Calculations with HSE06 in the unnamed plane-wave code gave the elastic constant C13, formation energy, elastic constant C33 and lattice parameter a of 7 crystals of space group P312, which are collected in the table below.

| crystal | C13 (GPa) | formation energy (eV/atom) | C33 (GPa) | a (Å) |
|---|---|---|---|---|
| SrMnTeO6 | 56 | −1.83 | 128.2 | 5.065 |
| SrMnWO6 | 58 | −2.30 | 122.9 | 5.062 |
| TiAl10W | 60 | −0.20 | 237.7 | 4.906 |
| NbAl10W | 61 | −0.23 | 272.6 | 4.921 |
| TaAl10W | 62 | −0.21 | 277.4 | 4.920 |
| SrMnSO6 | 62 | −1.74 | 173.9 | 4.743 |
| Al10WMo | 62 | −0.23 | 303.8 | 4.880 |

No crystal in the table exceeded Al10WMo in elastic constant C33 (303.8 GPa), and none fell below SrMnWO6 (122.9 GPa). The elastic constant C13 and the elastic constant C33 generally rose together: a higher elastic constant C13 mostly went with a higher elastic constant C33. One exception was SrMnSO6, whose elastic constant C13 of 62 GPa was higher than the 61 GPa of NbAl10W, while its elastic constant C33, 173.9 GPa, was lower than that of NbAl10W, 272.6 GPa. For the 3 crystals in the table that contain oxygen, the elastic constant C33 averaged 141.7 GPa. The remaining crystals averaged 272.9 GPa.